**Table of maximum gap near the Fermi level, change in volume per atom and distance to the site's neighbours for point defects in crystals that contain oxygen**

This table covers 9 point defects in crystals that contain oxygen. For each, it gives the maximum gap near the Fermi level, change in volume per atom and distance to the site's neighbours. We calculated them with PBE in VASP.

| crystal | crystal structure | defect | max. gap near the Fermi level (eV) | change in volume (%) | mean distance to neighbours (Å) |
|---|---|---|---|---|---|
| NbVO5 | Cc | 10% N | 0.87 | 2.3 | 1.9752 |
| GdVO4 | I4_1/amd | 16.7% Ge | 2.89 | 0.3 | 1.7727 |
| BaZrO3 | R-3m | 25% Bi, −2% biaxial strain in the (111) plane | 1.42 | 2.3 | 2.1844 |
| Ba2SrTi3O9 | Cm | Zr-doped, cell of 30 atoms | 2.29 | 2.1 | 2.0512 |
| ZrO2 | Pnma | Nb-doped, cell of 24 atoms | 3.71 | -1.0 | 2.0003 |
| HfSiO4 | I4_1/amd | Ta-doped, cell of 36 atoms | 3.91 | -0.1 | 2.1798 |
| Mg2ScGa3O8 | Cm | Al-doped, cell of 28 atoms | 2.66 | -1.3 | 1.8651 |
| NaLiNb2O6 | R3 | Hf-doped, cell of 40 atoms | 3.20 | 1.2 | 2.0420 |
| Cu2O | Pn-3m | 6.25% Mg | 0.46 | 1.9 | 1.9353 |

The maximum gap near the Fermi level tends to fall as the change in volume per atom rises. When the change in volume per atom is larger, the maximum gap near the Fermi level is mostly smaller. BaZrO3 with 25% Bi and Cu2O with 6.25% Mg go against this trend. BaZrO3 with 25% Bi has the larger change in volume per atom of the two, 2.3 % against 1.9 %. Yet its maximum gap near the Fermi level is larger: 1.42 eV against 0.46 eV.